### Survey of volumes per atom in crystals of space group Fd-3m

For 11 crystals of space group Fd-3m, the volumes per atom were calculated with PET-OMAD-S+D3(BJ) in UPET. The results follow. The mean atomic mass is not a computed result. It follows from the chemical formula.

```
crystal,mean atomic mass (u),volume per atom (Å³)
Sn3N4,58.9,12.9
La2Ti2O7,44.1,12.6
SiO2,20.0,17.0
TiO2,26.6,23.9
Ge2Bi2O7,61.4,11.8
Ge3N4,39.1,9.8
P2O3,22.0,15.7
SnO2,50.2,28.5
La2Zr2O7,52.0,14.1
Si3N4,20.0,8.2
GeO2,34.9,20.8
```

The largest volume per atom in the table belongs to SnO2 (28.5 Å³), the smallest to Si3N4 (8.2 Å³). No clear relation between mean atomic mass and volume per atom is apparent in this table.